Crystals of space group I4mm that contain oxygen: minimum optical phonon frequency, maximum zone-centre phonon frequency without LO shift and density

For 10 crystals of space group I4mm that contain oxygen, the table gives the minimum optical phonon frequency, maximum zone-centre phonon frequency without LO shift and density. These are calculated values, obtained with SevenNet-l3i5 in SevenNet. Unlike the other columns, the mean atomic mass needs no calculation of this kind, since the formula alone fixes it.

| crystal | min. optical phonon at Γ (cm⁻¹) | max. phonon at Γ, no LO shift (cm⁻¹) | density (g/cm³) | mean atomic mass (u) |
|---|---|---|---|---|
| CaCuSnO4 | −111.9 | 650.08 | 5.625 | 41 |
| TiWO5 | −186.1 | 958.43 | 4.090 | 45 |
| LaScZnO4 | −196.6 | 664.19 | 5.751 | 45 |
| KScIrO4 | −203.9 | 682.05 | 6.191 | 49 |
| CrW3O12 | −349.1 | 1059.62 | 5.877 | 50 |
| KYIrO4 | −96.8 | 635.26 | 6.702 | 55 |
| BaNb2Al2Pb3O12 | −104.4 | 856.37 | 7.678 | 60 |
| SrCuPbO4 | −73.8 | 569.16 | 7.447 | 60 |
| KLaIrO4 | 59.8 | 561.19 | 7.216 | 62 |
| InBiSO2 | −81.9 | 503.78 | 7.594 | 78 |

- The density ranges from 4.090 g/cm³ for TiWO5 up to 7.678 g/cm³ for BaNb2Al2Pb3O12.
- As a rule of thumb, a higher density goes with a higher mean atomic mass in this table, with some exceptions.
- BaNb2Al2Pb3O12 and KLaIrO4 go against the tendency. Although the density of BaNb2Al2Pb3O12 is higher (7.678 g/cm³ versus 7.216 g/cm³), its mean atomic mass is lower than that of KLaIrO4 (60 u versus 62 u).
- Although the atoms of KLaIrO4 are heavier, it is the less dense of the two. The reason is that they take up more room: 14.275 Å³ per atom against 12.875 Å³ for BaNb2Al2Pb3O12.
- Consider the series KScIrO4 6.191 g/cm³, KYIrO4 6.702 g/cm³, KLaIrO4 7.216 g/cm³. Here one element is replaced by the next one down its group, and each time the density increases.

Negative entries in this phonon table should not be read as ordinary frequencies. They mark imaginary frequencies, and an imaginary frequency tells us that the structure is not stable in the form given. Whether all of these crystals can be made is not something these calculations reveal. Some exist only on paper.